Mean nearest-neighbour distance and density of crystals of space group Pn-3m

This report covers 9 crystals of space group Pn-3m. Their mean nearest-neighbour distance and density were obtained from r2SCAN calculations carried out with VASP 6.6.1. We list the mean atomic mass as well, but it is fixed by the formula and not computed in these runs.

| crystal | mean nearest-neighbour distance (Å) | density (g/cm³) | mean atomic mass (u) |
|---|---|---|---|
| LiAg3O2 | 2.41 | 7.0 | 60.42 |
| Co2Si3Ge | 2.33 | 5.9 | 45.79 |
| Cd3P2 | 2.68 | 5.6 | 79.84 |
| Ni3Cu2PdSn2 | 2.61 | 9.8 | 80.88 |
| Cu2O3 | 2.01 | 5.8 | 35.02 |
| Hg3P2 | 2.73 | 8.8 | 132.74 |
| Li2O3 | 1.91 | 2.4 | 12.38 |
| Zn3P2 | 2.45 | 4.8 | 51.62 |
| Hg2S | 2.63 | 6.5 | 144.41 |

If you compare two crystals from the table, the one with the larger mean nearest-neighbour distance usually also has the higher mean atomic mass. An example that breaks the trend is Cd3P2, which has a larger mean nearest-neighbour distance than Ni3Cu2PdSn2 (2.68 Å and 2.61 Å) but a mean atomic mass that is lower (79.84 u and 80.88 u).